## Computed mean nearest-neighbour distance and band gap for crystals that contain sodium

The table lists the calculated mean nearest-neighbour distance and band gap of 14 crystals that contain sodium, obtained at the LDA level with SIESTA 5.4.2. The mean atomic mass in the table was not a result of the calculations. It followed directly from the chemical formula.

| crystal | structure | mean atomic mass (u) | mean nearest-neighbour distance (Å) | band gap (eV) |
|---|---|---|---|---|
| NaTaN2 | R-3m | 58.0 | 2.18 | 1.241 |
| NaLiSe | half-Heusler | 36.3 | 2.75 | 2.628 |
| Na3LiICl3 | R3m | 38.6 | 2.75 | 2.727 |
| Na3SbSe4 | I-43m | 63.3 | 2.71 | 0.508 |
| NaAuS | P6_3/mmc | 84.0 | 2.65 | 0.000 |
| NaAlSi | P4/nmm | 26.0 | 2.71 | 0.000 |
| NaRhO2 | R-3m | 39.5 | 2.12 | 1.204 |
| Na2S | antifluorite | 26.0 | 2.78 | 2.555 |
| NaIn | Fd-3m | 68.9 | 3.11 | 0.000 |
| NaAu2 | cubic Laves | 139.0 | 2.90 | 0.000 |
| Na2Cd2TeC | Pmm2 | 68.4 | 2.50 | 0.000 |
| NaAu | Fd-3m | 110.0 | 2.89 | 0.000 |
| Na3Li3Br2Cl4 | C2/m | 32.6 | 2.58 | 4.981 |
| Na3AsS3 | R3c | 34.3 | 2.51 | 1.967 |

Crystals with a higher mean atomic mass mostly had a smaller band gap. Not every pair followed this tendency. NaTaN2 had the higher mean atomic mass (58.0 u against 26.0 u for NaAlSi), yet its band gap was larger: 1.241 eV against 0.000 eV. Averaged over the 3 crystals that contain lithium, the band gap came to 3.445 eV. For the others it was 0.680 eV. As is typical for LDA, the calculated band gaps tended to fall below measured values.